Calculated distance to the site's neighbours and change in volume per atom of point defects in crystals that contain aluminium

Using the unnamed code at the PBE level, we obtain the distance to the site's neighbours and change in volume per atom of 11 point defects in crystals that contain aluminium, listed in the table.

\begin{tabular}{lrrrr}
\hline
crystal & crystal structure & defect & mean distance to neighbours (Å) & change in volume (\%) \\
\hline
Al & fcc & Sn-doped, cell of 27 atoms & 2.95 & 2.79 \\
YSc2Al2N5 & R3m & 20\% C & 2.38 & 2.17 \\
AlGa2In5Sb8 & Amm2 & 20\% Sn & 2.91 & 1.79 \\
AlInBiAs & R3m & Se-doped, cell of 28 atoms & 2.77 & 1.46 \\
Al2InN3 & Cmc2\_1 & C-doped, cell of 36 atoms & 1.98 & 0.97 \\
AlGaBAs3 & P3m1 & In-doped, cell of 54 atoms & 2.57 & 0.97 \\
Al2Ga3InN6 & Cm & 11.1\% Ge & 1.93 & 0.85 \\
Al3Ga5N8 & P3m1 & Ge-doped, cell of 48 atoms & 1.92 & 0.82 \\
Al7As5P2 & R3m & Mg-doped, cell of 56 atoms & 2.58 & 0.50 \\
YAl2 & cubic Laves & Lu-doped, cell of 24 atoms & 3.29 & -0.59 \\
GaAlSb2 & R3m & As-doped, cell of 64 atoms & 2.55 & -0.67 \\
\hline
\end{tabular}

The change in volume per atom spans from −0.67 % for As-doped GaAlSb2 to 2.79 % for Sn-doped Al. We find no clear connection between the change in volume per atom and the distance to the site's neighbours here.